## Calculated minimum direct gaps for crystals with the cubic perovskite structure

Below are minimum direct gaps for 6 crystals with the cubic perovskite structure. The values come from LAK calculations run in VASP. These calculations used structures already relaxed with PBEsol. No calculation went into the mean atomic mass. It is taken from the formula.

```
crystal  minimum direct gap (eV)  mean atomic mass (u)
SrZrO3                      4.41                  45.4
CsPbF3                      3.15                  79.4
CsPbCl3                     2.64                  89.3
ZrSnO3                      2.31                  51.6
CsPbBr3                     2.22                 116.0
CsPbI3                      1.79                 144.2
```

The minimum direct gap ranges from 1.79 eV for CsPbI3 to 4.41 eV for SrZrO3. Mean atomic mass and minimum direct gap tend to move in opposite directions. A higher mean atomic mass usually comes with a smaller minimum direct gap. The tendency does not always hold. For CsPbF3, the mean atomic mass is higher than for ZrSnO3 (79.4 u against 51.6 u), and still its minimum direct gap is larger (3.15 eV against 2.31 eV). Only one element changes in the series CsPbF3 3.15 eV, CsPbCl3 2.64 eV, CsPbBr3 2.22 eV, CsPbI3 1.79 eV. The minimum direct gap falls at every step down the group.